## Crystals of space group Fmm2: calculated density and mean nearest-neighbour distance

Using r2SCAN in VASP 6.6.1, we computed the density and mean nearest-neighbour distance of 9 crystals of space group Fmm2. The table summarizes what came out. The mean atomic mass follows from the formula, so it does not depend on the method used.

| crystal | density (g/cm³) | mean atomic mass (u) | mean nearest-neighbour distance (Å) |
|---|---|---|---|
| Ru | 12.2 | 101.1 | 2.5890 |
| W3Si4Ge2 | 10.7 | 89.9 | 2.6004 |
| W3Si5Ge | 10.3 | 85.0 | 2.5900 |
| Zr4Hf8AlGa3 | 10.2 | 126.8 | 3.0012 |
| Zr4Hf8Al3Ga | 9.7 | 121.5 | 3.0188 |
| Ti2AlNiCu12 | 8.1 | 59.0 | 2.5101 |
| Ga3InSb2As2 | 5.5 | 89.7 | 2.5509 |
| Ga4GeSb2Te | 5.4 | 90.3 | 2.5370 |
| Cs2TeI3Cl3 | 4.0 | 97.8 | 2.9988 |

In most rows, a higher mean atomic mass is paired with a larger mean nearest-neighbour distance. Treat this as a tendency, not a rule. When Ga4GeSb2Te and W3Si5Ge are compared, the tendency is reversed: Ga4GeSb2Te has the higher mean atomic mass, 90.3 u against 85.0 u, yet its mean nearest-neighbour distance is smaller, 2.5370 Å against 2.5900 Å.